How crystals that contain lanthanum compare in density of states near the Fermi level and degree of spin polarisation near the Fermi level

For 6 crystals that contain lanthanum, we calculate the density of states near the Fermi level and degree of spin polarisation near the Fermi level with WC, running the calculations in Quantum ESPRESSO, and collect the results in the table below. The structures come from an earlier relaxation with PBEsol. The formula alone fixes the mean atomic mass, so this column is not a computed result.

| crystal | structure | DOS within 0.2 eV of the Fermi level (states/eV per atom) | mean atomic mass (u) | degree of spin polarisation (%) |
|---|---|---|---|---|
| La2AlRuO6 | I4/m | 0.429 | 50 | 85.2 |
| La2TiGaO6 | P4/mmm | 0.332 | 49 | 40.3 |
| LaFeO3 | R-3c | 0.510 | 49 | 65.7 |
| LaMnO3 | cubic perovskite | 0.233 | 48 | 26.9 |
| La2AlFeO6 | P4/mmm | 0.254 | 46 | 57.4 |
| LaFe2RuO6 | R3 | 0.486 | 45 | 87.0 |

Crystals with a higher degree of spin polarisation near the Fermi level mostly have a higher density of states near the Fermi level as well. With a degree of spin polarisation near the Fermi level of 85.2 %, La2AlRuO6 outranks LaFeO3 at 65.7 %. Its density of states near the Fermi level, however, comes out lower: 0.429 states/eV per atom for La2AlRuO6 against 0.510 states/eV per atom for LaFeO3.